Crystals of two elements: density and mean nearest-neighbour distance

The table lists 12 crystals of two elements with their density and mean nearest-neighbour distance. All values were calculated with MACE-MPA-0 in MACE.

| crystal | structure | density (g/cm³) | mean nearest-neighbour distance (Å) |
|---|---|---|---|
| PtW3 | Cu3Au type | 19.7 | 2.8121 |
| Re3Mo | P-6m2 | 17.7 | 2.7591 |
| Nb3Au4 | I4/mmm | 14.1 | 2.8630 |
| CaBi3 | Cu3Au type | 8.8 | 3.5422 |
| MnFe3 | P2/m | 8.1 | 2.4391 |
| HfSi2 | I4/mmm | 8.1 | 2.6466 |
| NbV | P4/mmm | 7.6 | 2.7083 |
| NaBi | P4/mmm | 6.6 | 3.4433 |
| Sn5C3 | P-43m | 6.4 | 2.3285 |
| FeGe | P6_3/mmc | 6.1 | 2.3122 |
| Cr3S4 | C2/m | 4.0 | 2.4062 |
| B4C | Cm | 2.5 | 1.6197 |

As a rule, a higher density comes with a larger mean nearest-neighbour distance. The trend is clear but not strict. Against the trend, the mean nearest-neighbour distance of PtW3 is smaller than that of CaBi3, at 2.8121 Å against 3.5422 Å. This holds although the density of PtW3 is higher, at 19.7 g/cm³ against 8.8 g/cm³. Re3Mo is a further exception. Its density is higher than that of NaBi, at 17.7 g/cm³ against 6.6 g/cm³. Its mean nearest-neighbour distance is nevertheless smaller, at 2.7591 Å against 3.4433 Å.